# Elastic constant C33, elastic constant C12, electronic permittivity and elastic constant C44 of crystals that contain zirconium

The table lists elastic constant C33, elastic constant C12, electronic permittivity and elastic constant C44 for 6 crystals that contain zirconium. All values are calculated with r2SCAN in the unnamed plane-wave code.

| crystal | C33 (GPa) | C12 (GPa) | electronic relative permittivity | C44 (GPa) |
|---|---|---|---|---|
| ZrO2 (I4_1/amd) | 226.33 | 109 | 4.122 | 20 |
| ZrHfO4 (I-4m2) | 232.37 | 108 | 3.997 | 24 |
| ZrO2 (P4_2/nmc) | 300.98 | 229 | 5.075 | 27 |
| ZrZnN2 (P3m1) | 362.33 | 137 | 7.944 | 56 |
| ZrGeO4 (I4_1/a) | 321.02 | 180 | 4.529 | 80 |
| ZrO2 (P4_2/mnm) | 467.57 | 184 | 4.670 | 99 |

Of all entries, ZrZnN2 has the highest electronic permittivity and ZrHfO4 the lowest electronic permittivity, with 7.944 and 3.997. Where electronic permittivity is higher, elastic constant C33 is mostly higher as well. Against the trend, ZrO2 (I4_1/amd) has a higher electronic permittivity than ZrHfO4, 4.122 against 3.997, while its elastic constant C33 of 226.33 GPa is lower than the 232.37 GPa of ZrHfO4.